## Density of states near the Fermi level and change in volume per atom for a set of point defects in crystals that contain silicon

For 18 point defects in crystals that contain silicon, density of states near the Fermi level and change in volume per atom were computed with the unnamed plane-wave code at the r2SCAN+rVV10 level and are collected below.

\begin{tabular}{lrrrr}
\hline
crystal & crystal structure & defect & DOS within 0.4 eV of the Fermi level (states/eV per atom) & change in volume (\%) \\
\hline
Co3Si & P6\_3/mmc & As-doped, cell of 24 atoms & 1.1 & 0.966 \\
Cr3Si & Pm-3n & Ge-doped, cell of 32 atoms & 0.6 & 0.546 \\
TiCoSi & P-62m & Fe-doped, cell of 27 atoms & 0.6 & 0.080 \\
Ti2SiGe & Pmmm & 12.5\% Ga & 0.6 & 0.220 \\
Ti3TaSi3Ge & Pmm2 & In-doped, cell of 32 atoms & 0.5 & 1.131 \\
Hf2Ti5NbSi8 & Pmm2 & Na-doped, cell of 32 atoms & 0.5 & 0.567 \\
Ti3WSi3Ge & Pm & 8.33\% Al & 0.5 & 0.319 \\
Y2AlSi2 & Immm & 10\% Ga & 0.4 & 0.626 \\
ZrTiSi2 & P2\_1/m & 25\% Al & 0.4 & 3.301 \\
NiSi2 & fluorite & Zr-doped, cell of 24 atoms & 0.4 & 6.155 \\
NiSi & P2\_13 & 12.5\% Sn & 0.3 & 5.809 \\
CoSi2 & fluorite & Ir-doped, cell of 24 atoms & 0.3 & 2.605 \\
Nb2Si3C5 & P3m1 & Ge-doped, cell of 40 atoms & 0.3 & 2.649 \\
Pt2Si3 & P6\_3/mmc & Au-doped, cell of 40 atoms & 0.3 & 0.636 \\
RuSi & CsCl type & Ag-doped, cell of 32 atoms & 0.3 & 1.609 \\
WSi2 & I4/mmm & Mn-doped, cell of 27 atoms & 0.2 & 0.788 \\
Pd2Si & P-62m & Cu-doped, cell of 27 atoms & 0.2 & -0.728 \\
MoSi2 & I4/mmm & Cr-doped, cell of 27 atoms & 0.1 & -1.258 \\
\hline
\end{tabular}

No clear relation between change in volume per atom and density of states near the Fermi level is apparent in this table.